# Mean nearest-neighbour distance and density of states near the Fermi level of crystals that contain germanium

I run LDA calculations in SIESTA for 17 crystals that contain germanium, and the table shows the resulting mean nearest-neighbour distance and density of states near the Fermi level. No calculation goes into the mean atomic mass. The formula fixes it.

```
crystal,mean atomic mass (u),mean nearest-neighbour distance (Å),DOS within 0.2 eV of the Fermi level (states/eV per atom)
Si3GeC2 (P3m1),30.2,1.968,0.23
Si5Ge2C3 (R3m),32.2,2.083,0.21
Si2GeC (P-4m2),35.2,2.056,0.20
Si3Ge2C (P3m1),40.3,2.139,0.13
Si3Ge2SnC2 (Cm),46.5,2.068,0.24
Li2AgGe (Heusler),48.6,2.625,0.27
CoNiSiGe (Pmm2),54.6,2.332,0.50
Si3GePb2C4 (R3m),61.9,2.037,0.18
CoGe (P6_3/mmc),65.8,2.273,0.91
YCo2Ge2 (I4/mmm),70.4,2.439,0.67
ZrGeSnC (P3m1),73.6,2.336,0.62
GeSn2C (P3m1),80.5,2.319,0.20
Ni2Ir2SiGe3 (Pm),93.5,2.374,0.29
WGeSe4 (P2/m),95.4,2.531,0.37
PdPtSiGe (Pmn2_1),100.6,2.461,0.23
GeSb2Te4 (R-3m),118.1,2.987,0.34
GeSn3Pb4 (P2),157.2,2.781,0.18
```

Si3GeC2 has the smallest mean nearest-neighbour distance, 1.968 Å, and GeSb2Te4 the largest, 2.987 Å. As a rule, though not a strict one, a crystal with a larger mean nearest-neighbour distance also has a higher mean atomic mass. Compare Li2AgGe with GeSn2C. The mean nearest-neighbour distance is 2.625 Å for Li2AgGe and 2.319 Å for GeSn2C. The mean atomic mass is 48.6 u and 80.5 u. So Li2AgGe has the larger mean nearest-neighbour distance and yet the lower mean atomic mass. Si3Ge2C and Si3GePb2C4 break the trend too: Si3Ge2C has the larger mean nearest-neighbour distance (2.139 Å against 2.037 Å), yet its mean atomic mass of 40.3 u is lower than the 61.9 u of Si3GePb2C4.

This kind of calculation leaves open whether each of these crystals can be made, and a few of them exist only on paper.